For 8 crystals of space group R-3m, the formation energy and net spin moment per atom were calculated with PBEsol using GPAW, and the results are collected in the table.

| crystal | formation energy (eV/atom) | net moment per atom (μB) |
|---|---|---|
| In2Fe4Co | 0.1096 | 1.4 |
| Fe2SbBr | 0.4479 | 1.3 |
| Mn2GaInNi4 | -0.1715 | 1.0 |
| CrFeRh4Ge2 | -0.2675 | 1.0 |
| BaMnO3 | -2.2997 | 0.6 |
| Nb7Fe6 | -0.1459 | 0.5 |
| Ti2Fe4PbC | 0.2606 | 0.4 |
| Co3PtSiS2 | -0.1401 | 0.4 |

The highest formation energy in the table was found for Fe2SbBr (0.4479 eV/atom), the lowest formation energy for BaMnO3 (-2.2997 eV/atom). Within this set, knowing the formation energy of a crystal said little about its net spin moment per atom. Averaged over the 5 crystals that contain iron, the formation energy was 0.0809 eV/atom. For the other crystals, the mean was -0.8704 eV/atom.